# Calculated bulk modulus, effective electron mass, effective hole mass and density of crystals that contain germanium

This table holds calculated bulk modulus, effective electron mass, effective hole mass and density for 12 crystals that contain germanium. The calculations used LDA as implemented in the unnamed plane-wave code.

```
crystal,bulk modulus (GPa),electron mass (mₑ),hole mass (mₑ),density (g/cm³)
ScNbSiGeO8 (I-4m2),230.16,2.1,3.1,4.827
YNbSiGeO8 (I-4m2),217.90,2.3,2.8,5.098
NbAlSiGeO8 (I-4m2),238.23,1.5,2.3,4.872
Li8GeO6 (P6_3cm),87.64,0.6,2.2,2.821
HfSiGe2O8 (C2/m),255.68,0.4,1.6,7.024
HfSiGe2O8 (Cmm2),256.60,0.4,1.5,6.962
SiGe2SnO8 (C2/m),249.06,0.3,1.4,6.205
SiGe2SnO8 (Cmm2),253.11,0.3,1.3,6.178
SiGeSn2O8 (Immm),243.65,0.2,1.3,6.402
LaNbSiGeO8 (I-4m2),200.27,2.6,1.2,5.367
YNbSiGeS8 (I-4m2),88.71,0.3,1.0,3.557
Mg2SiGeAs4 (I-4),62.83,0.5,0.2,4.001
```

Mg2SiGeAs4 sits at the bottom in bulk modulus with 62.83 GPa. HfSiGe2O8 (Cmm2) sits at the top with 256.60 GPa. In most cases, the bulk modulus is higher where the density is higher. One case against the trend: for SiGeSn2O8 the density is 6.402 g/cm³ and the bulk modulus is 243.65 GPa, for SiGe2SnO8 (Cmm2) the density is 6.178 g/cm³ and the bulk modulus is 253.11 GPa. The higher density here comes with the lower bulk modulus. LaNbSiGeO8 compared with ScNbSiGeO8 is an exception too. Although the density of LaNbSiGeO8 is higher (5.367 g/cm³ against 4.827 g/cm³), its bulk modulus is lower: 200.27 GPa against 230.16 GPa. Mean bulk modulus: 248.61 GPa for the 3 crystals that contain tin, 182.00 GPa for the rest.